### Crystals that contain germanium: band gaps

Below are 16 crystals that contain germanium. The columns give their band gaps. These values come from HSE06 calculations in VASP 6.6.1. The geometry of each crystal was first relaxed with PBE. Unlike the other values, the mean atomic mass is not computed. It comes from the formula alone.

```
crystal             mean atomic mass (u)  band gap (eV)
WSi2GeO8 (Pm)                      36.72            0.0
Ni4GeS8 (F-43m)                    43.38            0.0
CoGe (P2_13)                       65.78            0.0
Ge5C3 (Amm2)                       49.90            0.0
Ru4Si3Ge (R3)                      70.15            0.7
Si2Ge (Cm)                         42.93            1.0
Si9Ge5 (R3m)                       43.99            1.1
Si3Ge (R3m)                        39.22            1.1
HfSiGe4N8 (C2/m)                   43.51            2.2
GeO2 (Pa-3)                        34.88            2.4
TiGe2SnO6 (P4/mmm)                 40.78            2.7
SiGeSn2O8 (Cmmm)                   38.84            2.9
Zn2SiGeN4 (Pc)                     35.94            3.9
GeO2 (P6_322)                      34.88            5.0
SiGeO4 (P321)                      27.45            5.6
ZrSiGeO6 (P2)                      31.99            6.1
```

The mean atomic mass mostly falls as the band gap grows. A few crystals may break this pattern. Compare HfSiGe4N8 with WSi2GeO8. The band gap is larger for HfSiGe4N8, at 2.2 eV against 0.0 eV. The mean atomic mass of HfSiGe4N8, 43.51 u, is nevertheless higher than that of WSi2GeO8, 36.72 u. Split the table by whether the crystals contain oxygen. The 7 that do have a mean band gap of 3.5 eV. The rest have 1.1 eV.